The table below gives the density, volume per atom and density of states near the Fermi level of 14 crystals that contain nitrogen, calculated with PBE in VASP. The column of mean atomic mass follows directly from each formula rather than from the calculations. PBE usually gives volumes slightly larger than measured ones, and so densities slightly too low. It should be borne in mind that calculations such as these do not establish whether the crystals can be made. Several exist only on paper.

```
crystal            density (g/cm³)  mean atomic mass (u)  volume per atom (Å³)  DOS within 0.2 eV of the Fermi level (states/eV per atom)
B4SbN3 (P-43m)                 4.9                  25.9                   8.9                                                        0.1
V4CN3 (Pm-3m)                  6.1                  32.2                   8.8                                                        0.8
Nb3Ru2C2N3 (Amm2)              8.5                  54.7                  10.6                                                        0.4
Cr2WMoN4 (P3m1)                9.9                  55.0                   9.2                                                        0.6
ZrHfTiN3 (P3m1)                8.9                  59.9                  11.2                                                        0.4
Zr3HfN4 (C2/m)                 8.8                  63.5                  12.0                                                        0.3
TiTa2CrN4 (P3m1)               8.7                  64.7                  12.3                                                        0.5
Zr2HfN3 (P-3m1)                9.3                  67.2                  12.0                                                        0.3
Zr3Hf2CN4 (I4mm)               9.6                  69.9                  12.1                                                        0.3
ZrHfNb2WN5 (Imm2)             10.6                  70.9                  11.2                                                        0.3
TaNbCN (Cm)                   11.1                  75.0                  11.2                                                        0.5
HfMoN2 (P4/nmm)               11.5                  75.6                  10.9                                                        0.6
Zr2TeN (Pmm2)                  7.3                  81.0                  18.5                                                        0.6
Ta2N (P6_3/mmc)               15.3                 125.3                  13.6                                                        0.5
```

The volumes per atom and mean atomic masses broadly rise together: crystals with a larger volume per atom mostly show a higher mean atomic mass. TiTa2CrN4 is an exception: its volume per atom is larger than that of HfMoN2 (12.3 Å³ against 10.9 Å³), yet its mean atomic mass is lower (64.7 u against 75.6 u). The values of volume per atom span the interval between V4CN3, with 8.8 Å³, and Zr2TeN, with 18.5 Å³. Taking the 6 crystals that contain zirconium separately gives a mean volume per atom of 12.8 Å³, while the remaining crystals average 10.7 Å³.